Below are the density and volume per atom of 9 crystals of three elements. They were calculated with PET-OMAD-S. The program was UPET. The mean atomic mass is fixed by the composition. It was not calculated.

| crystal | structure | density (g/cm³) | mean atomic mass (u) | volume per atom (Å³) |
|---|---|---|---|---|
| Bi8Se3S | P3m1 | 9.0 | 161.7 | 29.737 |
| GaIn2N3 | Cm | 6.7 | 56.9 | 14.052 |
| TaSbO5 | I4mm | 4.9 | 54.7 | 18.466 |
| PtPN3 | Amm2 | 5.6 | 53.6 | 15.973 |
| Zr8CN7 | Fm-3m | 7.3 | 52.5 | 11.899 |
| V2AlC | P6_3/mmc | 5.0 | 35.2 | 11.670 |
| CaMg2S3 | P-3m1 | 2.7 | 30.8 | 18.933 |
| K2GeF6 | P-3m1 | 3.4 | 29.4 | 14.256 |
| Sc3BN4 | Amm2 | 3.9 | 25.2 | 10.863 |

Crystals with a higher mean atomic mass mostly have a higher density as well. TaSbO5 and Zr8CN7 go against this tendency. The mean atomic mass of TaSbO5 is higher, at 54.7 u against 52.5 u. Yet its density is lower, at 4.9 g/cm³ against 7.3 g/cm³. Why is TaSbO5 the less dense crystal? Its atoms are heavier than those of Zr8CN7. But they also occupy more space, with 18.466 Å³ per atom against 11.899 Å³. Density equals mean atomic mass over volume per atom. The larger volume outweighs the larger mass. No crystal in the table has a density above that of Bi8Se3S, which is 9.0 g/cm³. None has a density below that of CaMg2S3, which is 2.7 g/cm³.